## Lattice parameter c, band gap and mean nearest-neighbour distance of crystals of space group I-4

For 10 crystals of space group I-4, we calculated the lattice parameter c, band gap and mean nearest-neighbour distance with SOGGA, using VASP 6.6.1, and collect the results here. Mean atomic masses come from the chemical formulas, not from the calculations.

```json
[
  {"crystal": "LiCuHgPbTe4", "mean atomic mass (u)": 123.6, "c (Å)": 12.1799, "band gap (eV)": 0.000, "mean nearest-neighbour distance (Å)": 2.63},
  {"crystal": "In2CuAgSe4", "mean atomic mass (u)": 89.6, "c (Å)": 11.7852, "band gap (eV)": 0.000, "mean nearest-neighbour distance (Å)": 2.47},
  {"crystal": "NaGa2AgTe4", "mean atomic mass (u)": 97.6, "c (Å)": 11.6514, "band gap (eV)": 0.754, "mean nearest-neighbour distance (Å)": 2.68},
  {"crystal": "CaMgGaAgSe4", "mean atomic mass (u)": 69.7, "c (Å)": 11.5160, "band gap (eV)": 1.363, "mean nearest-neighbour distance (Å)": 2.51},
  {"crystal": "LaYV2O8", "mean atomic mass (u)": 38.1, "c (Å)": 11.4581, "band gap (eV)": 2.776, "mean nearest-neighbour distance (Å)": 1.84},
  {"crystal": "GaInCuAgSe4", "mean atomic mass (u)": 84.0, "c (Å)": 11.3151, "band gap (eV)": 0.000, "mean nearest-neighbour distance (Å)": 2.44},
  {"crystal": "Cu2ZnSnSe4", "mean atomic mass (u)": 78.4, "c (Å)": 11.2793, "band gap (eV)": 0.000, "mean nearest-neighbour distance (Å)": 2.41},
  {"crystal": "In4SeC2S", "mean atomic mass (u)": 74.3, "c (Å)": 10.6729, "band gap (eV)": 0.510, "mean nearest-neighbour distance (Å)": 2.29},
  {"crystal": "NaGa2AgSe4", "mean atomic mass (u)": 73.3, "c (Å)": 10.4693, "band gap (eV)": 0.967, "mean nearest-neighbour distance (Å)": 2.48},
  {"crystal": "Al4SeC2S", "mean atomic mass (u)": 30.4, "c (Å)": 9.6988, "band gap (eV)": 1.253, "mean nearest-neighbour distance (Å)": 2.07}
]
```

Crystals with a higher mean atomic mass tend to have a larger lattice parameter c as well. Cu2ZnSnSe4 runs against this trend: its mean atomic mass is higher than that of CaMgGaAgSe4 (78.4 u against 69.7 u), yet its lattice parameter c, at 11.2793 Å, is smaller than the 11.5160 Å of CaMgGaAgSe4. Mean lattice parameter c: 10.9624 Å for the 7 crystals that contain selenium, 11.7631 Å for the others. The largest lattice parameter c in the table belongs to LiCuHgPbTe4 (12.1799 Å), the smallest to Al4SeC2S (9.6988 Å).